## Computed formation energy and mean nearest-neighbour distance in crystals that contain boron

In this table you will find 10 crystals that contain boron. I computed their formation energy and mean nearest-neighbour distance with PBE, running Quantum ESPRESSO.

```
crystal,structure,formation energy (eV/atom),mean nearest-neighbour distance (Å)
CrMoB2,I4_1md,-0.4915,2.03
ZrCo3B2,P6/mmm,-0.5484,2.19
ScGa2B3As6,P3m1,-0.0128,2.25
InBO3,R-3c,-2.0445,1.55
Zr2NbB6,R-3m,-0.9251,2.04
AlGaBN3,P3m1,-0.6831,1.74
FeMoB,Fmmm,-0.1900,2.28
SrLiB3S6,Cc,-0.9161,1.98
InBSbAs,R3m,0.2188,2.30
MoB2,P6_3/mmc,-0.4438,1.94
```

As a rough rule, the larger the mean nearest-neighbour distance, the higher the formation energy, with some exceptions. Not every pair fits. For Zr2NbB6 and MoB2 the mean nearest-neighbour distance is 2.04 Å and 1.94 Å, the formation energy -0.9251 eV/atom and -0.4438 eV/atom, so Zr2NbB6 has the lower formation energy in spite of its larger mean nearest-neighbour distance. If we sort the table by mean nearest-neighbour distance, InBO3 comes at one end with 1.55 Å and InBSbAs at the other with 2.30 Å.